A table of crystals of space group R3m that contain chlorine with maximum zone-centre phonon frequencies without LO shift

The maximum zone-centre phonon frequencies without LO shift below are computed values. We got them with PBEsol in VASP, for 9 crystals of space group R3m that contain chlorine. Everything is calculated except the mean atomic mass. That one you read off the formula.

```
crystal	mean atomic mass (u)	max. phonon at Γ, no LO shift (cm⁻¹)
RbClO3	34	899
KS3Cl	34	528
CsS3Cl	53	512
Mg2PCl	29	395
Cu3TeS3Cl	56	352
Mg2AsCl	40	324
Mg2SbCl	51	278
Mg2BiCl	73	255
SnPbSbCl	121	133
```

Which crystal has the highest maximum zone-centre phonon frequency without LO shift? That's RbClO3, at 899 cm⁻¹. The lowest belongs to SnPbSbCl, at 133 cm⁻¹. The mean atomic mass and the maximum zone-centre phonon frequency without LO shift mostly pull in opposite directions. The crystals with the higher mean atomic mass tend to have the lower maximum zone-centre phonon frequency without LO shift.

Here's an exception. The mean atomic mass of CsS3Cl, 53 u, is higher than the 40 u of Mg2AsCl. Even so, the maximum zone-centre phonon frequency without LO shift of CsS3Cl is higher: 512 cm⁻¹, where Mg2AsCl has 324 cm⁻¹. Here's another one. Cu3TeS3Cl has the higher mean atomic mass, 56 u against 51 u for Mg2SbCl. But its maximum zone-centre phonon frequency without LO shift is higher: 352 cm⁻¹ against 278 cm⁻¹. Look at Mg2PCl 395 cm⁻¹, Mg2AsCl 324 cm⁻¹, Mg2SbCl 278 cm⁻¹, Mg2BiCl 255 cm⁻¹. One element walking down its group. The maximum zone-centre phonon frequency without LO shift keeps going down.